Table of density, formation energy and volume per atom for crystals of three elements

Here are calculated density, formation energy and volume per atom for 8 crystals of three elements. The calculations were done with rev-vdW-DF2 in VASP.

| crystal | structure | density (g/cm³) | formation energy (eV/atom) | volume per atom (Å³) |
|---|---|---|---|---|
| GeSb2Se4 | R3m | 5.77 | −0.25 | 26.006 |
| Zn3Se2S | P4/nmm | 4.99 | −0.55 | 21.420 |
| Mg4Te3Se | P4mm | 4.01 | −0.88 | 28.907 |
| InAg2Au | P4/mmm | 11.91 | −0.09 | 18.392 |
| HfTaTe4 | P2/m | 8.58 | −0.54 | 28.064 |
| In4Se3S | P-6m2 | 5.17 | −0.51 | 29.217 |
| CoNiO4 | Amm2 | 5.58 | −0.82 | 9.001 |
| AlBAs2 | Cmm2 | 3.44 | 0.40 | 22.674 |

Between density and volume per atom there is no clear pattern in this table. I use the relation density = mean atomic mass / volume per atom throughout. In u and Å³, the result times 1.6605 is the density in g/cm³.